### Computed densities: crystals that contain tellurium

The table lists densities for 9 crystals that contain tellurium, calculated with PBE in VASP. Unlike the other columns, the mean atomic mass follows from the formula alone.

<table>
<tr><th>crystal</th><th>mean atomic mass (u)</th><th>density (g/cm³)</th></tr>
<tr><td>Be4Te (Im-3m)</td><td>33</td><td>3.16</td></tr>
<tr><td>ZnBe4Te (I4/mmm)</td><td>38</td><td>3.86</td></tr>
<tr><td>B2Te (cubic Laves)</td><td>50</td><td>6.04</td></tr>
<tr><td>Ge3Te2O (P4/nmm)</td><td>82</td><td>5.17</td></tr>
<tr><td>Sn2TeO (P6/mmm)</td><td>95</td><td>6.16</td></tr>
<tr><td>TiMoTe3 (Cmmm)</td><td>105</td><td>6.43</td></tr>
<tr><td>ZnCd3Te4 (P-4m2)</td><td>114</td><td>5.50</td></tr>
<tr><td>CdTe4 (P-43m)</td><td>125</td><td>6.09</td></tr>
<tr><td>Hf4Te (Fd-3m)</td><td>168</td><td>9.96</td></tr>
</table>

The highest density belongs to Hf4Te (9.96 g/cm³), the lowest to Be4Te (3.16 g/cm³). Crystals whose density is higher tend to have a higher mean atomic mass as well. An exception: Sn2TeO has the higher density (6.16 g/cm³ against 5.50 g/cm³ for ZnCd3Te4) but a lower mean atomic mass (95 u against 114 u). The volume per atom explains why ZnCd3Te4 is less dense than Sn2TeO despite its heavier atoms: 34.48 Å³ for ZnCd3Te4 against 25.68 Å³ for Sn2TeO. In a further exception, the density of TiMoTe3 is higher than that of CdTe4, 6.43 g/cm³ against 6.09 g/cm³, while its mean atomic mass is lower, 105 u against 125 u. Although the atoms of CdTe4 are heavier, CdTe4 is the less dense of the two. Its volume per atom, 33.98 Å³, exceeds that of TiMoTe3, 27.21 Å³, and this accounts for the difference.